The table collects PBEsol results from the unnamed code for the band gap and mean nearest-neighbour distance of 11 crystals that contain magnesium.

```
crystal           structure  band gap (eV)  mean nearest-neighbour distance (Å)
Sr2MgCd3Bi2Sb2           Cm            0.0                                2.985
SrMgCdBiSb             P3m1            0.2                                2.988
Sr2Mg3CdBi2Sb2           Cm            0.6                                2.984
SrMg2BiSb              P3m1            0.8                                2.987
MgZnO2                  R3m            1.4                                1.971
Mg2C3                  C2/m            1.7                                1.690
MgTe            zinc blende            2.3                                2.788
MgGa2O4                 R3m            2.5                                1.935
Mg2AlGa3O8               Cm            2.8                                1.913
Mg2Al3GaO8               Cm            3.9                                1.875
MgO               rock salt            4.6                                2.107
```

The band gap and the mean nearest-neighbour distance run in opposite directions, with a larger band gap generally going with a smaller mean nearest-neighbour distance. The tendency does not hold for MgO and Mg2C3. With a band gap of 4.6 eV, MgO exceeds Mg2C3 (1.7 eV) in this respect, but its mean nearest-neighbour distance of 2.107 Å is larger than that of Mg2C3, which is 1.690 Å.